Calculated minimum direct gaps of crystals that contain selenium

The table lists the minimum direct gaps of 14 crystals that contain selenium, calculated with PBEsol in FLEUR. Structures: relaxed with r2SCAN before these calculations. The column of mean atomic mass is derived from the formula alone.

| crystal | structure | mean atomic mass (u) | minimum direct gap (eV) |
|---|---|---|---|
| Mg4Se3S | P3m1 | 45.8 | 2.6 |
| Pb2SeS | P-4m2 | 131.4 | 0.9 |
| AlGaCdSe4 | I-4 | 75.0 | 1.8 |
| Al3CuAs2Se2 | P-4m2 | 56.5 | 0.9 |
| Be2SeS | P-4m2 | 32.3 | 2.6 |
| Zn3Cd2Te4Se | R3m | 101.0 | 0.5 |
| YSeF | R-3m | 62.3 | 3.1 |
| Ca2SeS | P-4m2 | 47.8 | 3.0 |
| MgCu2SiSe2S2 | Fmm2 | 50.2 | 1.2 |
| GaIn3Te2Se2 | C2 | 103.4 | 0.2 |
| Zn2Cd2Se3S | Pm | 78.1 | 0.8 |
| CdSe | zinc blende | 95.7 | 0.4 |
| Mg2SeS | P-4m2 | 39.9 | 2.7 |
| AlCuSe2 | I-42d | 62.1 | 0.9 |

Minimum direct gap: maximum 3.1 eV (YSeF), minimum 0.2 eV (GaIn3Te2Se2). In most cases, the crystal with the larger minimum direct gap has the lower mean atomic mass.

An exception: the minimum direct gap of YSeF is larger than that of Mg4Se3S (3.1 eV against 2.6 eV), but its mean atomic mass is higher (62.3 u against 45.8 u). A further counterexample is Pb2SeS compared with CdSe. Its minimum direct gap is larger (0.9 eV against 0.4 eV), and its mean atomic mass is nevertheless higher (131.4 u against 95.7 u). Of the crystals, 4 contain cadmium. Their mean minimum direct gap is 0.9 eV, against 1.8 eV for the others.